**A look at work function and mean nearest-neighbour distance across films that contain tantalum**

Below you'll find the work function and mean nearest-neighbour distance of 9 films that contain tantalum. Everything was calculated in the unnamed plane-wave code at the r2SCAN+SOC level.

```
crystal,crystal structure,film,work function (eV),mean nearest-neighbour distance (Å)
Ta4NbC4(001),I4/m,6.7 Å,3.549,2.1353
Ta3WMo2(101),P4/mmm,9.1 Å,3.818,2.6904
TaMoN(110),P4/nmm,8.7 Å,3.759,2.1487
TaVC2(110),P4/mmm,8.6 Å,3.785,2.0659
TaAlCu2(110),P4/mmm,6.1 Å,4.441,2.5364
Ta3Nb2N5(10-10),–,"7 Å, Nb at the surface",4.169,2.0733
TaN(10-10),P-62m,7.4 Å,4.473,2.0834
HfTa2C3(001),I4/mmm,6.7 Å,3.478,2.1869
YTa(001),–,"10 Å, Ta at the surface",4.111,3.1266
```

The range of work function runs from 3.478 eV for HfTa2C3(001) up to 4.473 eV for TaN(10-10). As far as this table goes, work function and mean nearest-neighbour distance look unrelated. Of the crystals listed, 3 contain carbon. Their work function averages 3.604 eV, against 4.128 eV for the remaining ones. If you only looked at work function, you'd call Ta3WMo2(101) (3.818 eV) and TaVC2(110) (3.785 eV) alike. Their mean nearest-neighbour distance of 2.6904 Å and 2.0659 Å says otherwise.